This table collects 15 films that contain germanium together with their density of states near the Fermi level and work function. The values come from calculations with LDA, run in SIESTA. Keep in mind that the structures were first relaxed with PBE, and only then were the values calculated with another method.

| crystal | crystal structure | film | DOS within 0.2 eV of the Fermi level (states/eV per atom) | work function (eV) |
|---|---|---|---|---|
| NiPd2RuGe2(001) | P-4m2 | 13.0 Å | 0.98 | 4.86 |
| Pd2Ir2SiGe(11-20) | P3m1 | 4.1 Å | 0.79 | 5.09 |
| ScVGe4(110) | F222 | 8.8 Å | 0.72 | 4.14 |
| YNi2Ge2(100) | I4/mmm | 8.1 Å | 0.68 | 4.27 |
| HfWMoSi2Ge(100) | – | 8 Å, Hf at the surface | 0.65 | 3.08 |
| Ni2Ge(001) | Pnma | 7.3 Å | 0.61 | 4.65 |
| NiPtGe2(010) | P2_1/m | 3.6 Å | 0.52 | 5.04 |
| PtGe(001) | Pnma | 9.3 Å | 0.48 | 4.84 |
| RhGe(001) | Pnma | 13.0 Å | 0.45 | 4.63 |
| AuGe2SbTe5(11-20) | P3m1 | 8.5 Å | 0.43 | 4.79 |
| Pt6Si3GeSn2(100) | – | 8 Å, Sn at the surface | 0.36 | 4.48 |
| CrGeTe2(100) | Pnnm | 13.6 Å | 0.28 | 4.60 |
| CoNi2PdSi6Ge2(11-20) | – | 8 Å, Pd at the surface | 0.25 | 4.81 |
| Zr2Si3Ge(001) | C2/m | 22.3 Å | 0.23 | 4.25 |
| CoNi2PtSi6Ge2(11-20) | – | 8 Å, Pt at the surface | 0.21 | 4.85 |

In this table, the density of states near the Fermi level and the work function are not related in any clear way. On average, the density of states near the Fermi level is 0.67 states/eV per atom for the 3 crystals that contain palladium and 0.47 states/eV per atom for the remaining ones. The highest density of states near the Fermi level belongs to NiPd2RuGe2(001) (0.98 states/eV per atom), and the lowest to CoNi2PtSi6Ge2(11-20) (0.21 states/eV per atom).